Volume per atom and formation energy of crystals of space group Pmma

Given below are volume per atom and formation energy of 8 crystals of space group Pmma, as calculated with PBE+D3(BJ) using Quantum ESPRESSO.

| crystal | volume per atom (Å³) | formation energy (eV/atom) |
|---|---|---|
| AuHg3S2 | 23.697 | 0.0003 |
| TlHg3O2 | 23.105 | -0.0429 |
| AuHg3O2 | 18.812 | -0.0623 |
| KHg3O2 | 26.508 | -0.1410 |
| NaHg3O2 | 19.641 | -0.3041 |
| HgPbO2 | 16.216 | -0.5978 |
| CdPbO2 | 15.712 | -0.9549 |
| CuSiO3 | 11.490 | -1.8084 |

A higher formation energy mostly goes with a larger volume per atom here. Compare TlHg3O2 (formation energy -0.0429 eV/atom, volume per atom 23.105 Å³) with KHg3O2 (formation energy -0.1410 eV/atom, volume per atom 26.508 Å³). TlHg3O2 has the higher formation energy, yet the smaller volume per atom. The highest formation energy is found for AuHg3S2 (0.0003 eV/atom), the lowest for CuSiO3 (-1.8084 eV/atom).